We ran PBE calculations in CP2K for 11 crystals of space group Immm that contain silicon, and the table gives their minimum optical phonon frequency, volume per atom and maximum zone-centre phonon frequency without LO shift.

| crystal | min. optical phonon at Γ (cm⁻¹) | volume per atom (Å³) | max. phonon at Γ, no LO shift (cm⁻¹) |
|---|---|---|---|
| TiSi2 | 200.79 | 14.134 | 303.4 |
| CoRu2Si6 | 153.95 | 14.152 | 430.3 |
| HfSi2 | 144.37 | 16.088 | 274.8 |
| Si2GeSnO8 | 133.64 | 9.628 | 842.1 |
| TiSi2SnO8 | 122.10 | 9.832 | 811.6 |
| CoPd2Si6 | 89.41 | 15.043 | 354.9 |
| CoPt2Si6 | 87.00 | 15.077 | 381.8 |
| TiNbSi2 | 71.77 | 15.347 | 379.9 |
| HfSi2SnO8 | 66.69 | 10.286 | 839.0 |
| ZrTaSi2 | 58.66 | 17.009 | 356.8 |
| Si2SnCO8 | -468.92 | 9.322 | 921.5 |

In most pairs, the crystal with the larger volume per atom has the lower maximum zone-centre phonon frequency without LO shift. CoPt2Si6 and TiSi2 go against this. The volume per atom is 15.077 Å³ for CoPt2Si6 and 14.134 Å³ for TiSi2, while the maximum zone-centre phonon frequency without LO shift is 381.8 cm⁻¹ for CoPt2Si6 and 303.4 cm⁻¹ for TiSi2, so CoPt2Si6 has the higher maximum zone-centre phonon frequency without LO shift despite its larger volume per atom. Of all entries, ZrTaSi2 has the largest volume per atom (17.009 Å³) and Si2SnCO8 the smallest volume per atom (9.322 Å³). PBE typically overestimates volumes slightly, so the densities it gives are slightly too low. A quick reading aid for the table: negative entries are imaginary frequencies, and any such mode shows that the structure is not stable as given.